## Calculated band gap and mean nearest-neighbour distance of crystals that contain zinc

The following values of band gap and mean nearest-neighbour distance were obtained from optB88-vdW calculations in CP2K for 11 crystals that contain zinc. The mean atomic mass is not a result of the calculations, but follows directly from the formula.

| crystal | structure | mean atomic mass (u) | band gap (eV) | mean nearest-neighbour distance (Å) |
|---|---|---|---|---|
| Mg3ZnSi4N8 | P1 | 22.67 | 3.63 | 1.8333 |
| TiZnO3 | R-3 | 32.25 | 3.05 | 1.9141 |
| ZnCd2C3N6 | C2/m | 34.19 | 2.21 | 1.5116 |
| ZnSnS2 | P-6m2 | 62.05 | 0.39 | 2.4678 |
| ZrZn | CsCl type | 78.30 | 0.00 | 2.8978 |
| ZnSnAs2 | I-42d | 83.48 | 0.00 | 2.5527 |
| SrZn2Sb2 | P-3m1 | 92.38 | 0.00 | 2.8790 |
| TaZn2 | cubic Laves | 103.90 | 0.00 | 2.6631 |
| Zn3HgTe4 | P3m1 | 113.39 | 0.20 | 2.7176 |
| Zn3PbTe4 | P3m1 | 114.22 | 0.75 | 2.7481 |
| ZnPtTeSe | P4/mmm | 116.76 | 0.00 | 2.7635 |

The band gap broadly runs against the mean nearest-neighbour distance: where the mean nearest-neighbour distance is larger, the band gap is mostly smaller. One exception concerns Zn3PbTe4 and ZnSnAs2. The mean nearest-neighbour distance is larger for Zn3PbTe4 (2.7481 Å) than for ZnSnAs2 (2.5527 Å), while the band gap of Zn3PbTe4, at 0.75 eV, is larger than that of ZnSnAs2, at 0.00 eV.